**Crystals of space group Imm2 that contain antimony: bulk modulus, lattice parameter c and lattice parameter b**

Here you will find calculated values of the bulk modulus, lattice parameter c and lattice parameter b for 8 crystals of space group Imm2 that contain antimony. The calculations were done with PBE in CP2K.

```
crystal     bulk modulus (GPa)  c (Å)    b (Å)
Al2InSb3                    44  6.376  13.5114
GaIn2Sb2As                  42  6.352  13.5320
In3SbAs2                    44  6.346  13.4854
Al2GaSb2As                  52  6.066  12.8912
Al3Sb2As                    54  6.060  12.8756
Ga3SbAs2                    54  5.917  12.5721
Ga2InSbP2                   56  5.901  12.6015
Al3SbAs2                    60  5.900  12.5296
```

In most cases, a crystal whose lattice parameter b is larger has a bulk modulus that is lower, although there are exceptions. Compare Ga2InSbP2 with Ga3SbAs2. Although Ga2InSbP2 has the larger lattice parameter b (12.6015 Å, against 12.5721 Å for Ga3SbAs2), its bulk modulus of 56 GPa is higher than the 54 GPa of Ga3SbAs2.